Using the unnamed code, rVV10 calculations were carried out for 19 crystals of space group Pmm2. The table holds their calculated formation energy and density. The mean atomic mass column followed directly from each formula and was not calculated.

```
crystal     formation energy (eV/atom)  density (g/cm³)  mean atomic mass (u)
Re3WO12                        −1.8046              7.7                  58.4
Cr3InCl4O4                     −1.6806              3.9                  39.7
ZnSn3O4                        −1.3501              5.5                  60.7
ZnGe3O4                        −1.1942              4.6                  43.4
TiTaMo2S8                      −1.0580              4.9                  56.4
WTe3O12                        −0.9974              6.4                  47.4
HfTi2GeSe8                     −0.7560              5.4                  81.6
CrCoS2Br2                      −0.7319              4.4                  55.8
TiTaMo2Se8                     −0.6843              6.6                  87.7
GaNiS2Br2                      −0.6316              4.4                  58.7
NbW2MoSe8                      −0.5710              7.6                  99.0
NaSbTeS                        −0.5101              4.6                  76.1
ReMo3Se8                       −0.4585              7.2                  92.2
TiNbMo2Te8                     −0.2901              6.9                 112.8
TlSbTeS                        −0.1561              6.8                 121.5
ReMo3Te8                       −0.0734              7.8                 124.6
AlGa2BP4                        0.1294              2.8                  37.6
AlGa2BAs4                       0.3199              4.0                  59.6
InB3As2N2                       0.3845              4.4                  40.6
```

The density was highest for ReMo3Te8, with 7.8 g/cm³, and lowest for AlGa2BP4, with 2.8 g/cm³. The density mostly rose with the mean atomic mass across the table. HfTi2GeSe8 and Re3WO12 went against this tendency. HfTi2GeSe8 had the higher mean atomic mass (81.6 u against 58.4 u), yet its density (5.4 g/cm³) was lower than that of Re3WO12 (7.7 g/cm³). The volume per atom was 25.2 Å³ for HfTi2GeSe8 and 12.6 Å³ for Re3WO12. Because density equals the mean atomic mass divided by the volume per atom, this difference made HfTi2GeSe8 the less dense crystal despite its heavier atoms.